**Density and minimum optical phonon frequency across crystals of space group P3m1 that contain phosphorus**

Quantum ESPRESSO calculations at the PBEsol level gave the density and minimum optical phonon frequency of the 9 crystals of space group P3m1 that contain phosphorus listed here.

| crystal | density (g/cm³) | min. optical phonon at Γ (cm⁻¹) |
|---|---|---|
| Al2GaAs2P | 3.833 | 59.7 |
| Al4AsP3 | 2.724 | 65.7 |
| Al2BP3 | 2.506 | 88.6 |
| Ga2InP3 | 4.411 | 55.5 |
| AlGaInP3 | 3.842 | 56.9 |
| InB2AsP2 | 4.691 | 58.9 |
| Al2Sb2AsP3 | 3.870 | -42.8 |
| AlGaBiP | 5.491 | 43.3 |
| GaBSbP3 | 4.253 | 40.1 |

Density and minimum optical phonon frequency mostly move in opposite directions here. One exception: InB2AsP2 has a higher density than Al2Sb2AsP3 (4.691 g/cm³ against 3.870 g/cm³), while its minimum optical phonon frequency is higher (58.9 cm⁻¹ against -42.8 cm⁻¹). Mean density: 4.366 g/cm³ for the 5 crystals that contain gallium, 3.448 g/cm³ for the rest. AlGaInP3 (3.842 g/cm³) and Al2Sb2AsP3 (3.870 g/cm³) nearly match in density. In minimum optical phonon frequency they differ clearly, 56.9 cm⁻¹ against -42.8 cm⁻¹. The highest density belongs to AlGaBiP, the lowest to Al2BP3.

Imaginary frequencies are listed as negative values. Any such value means the structure is not stable as given.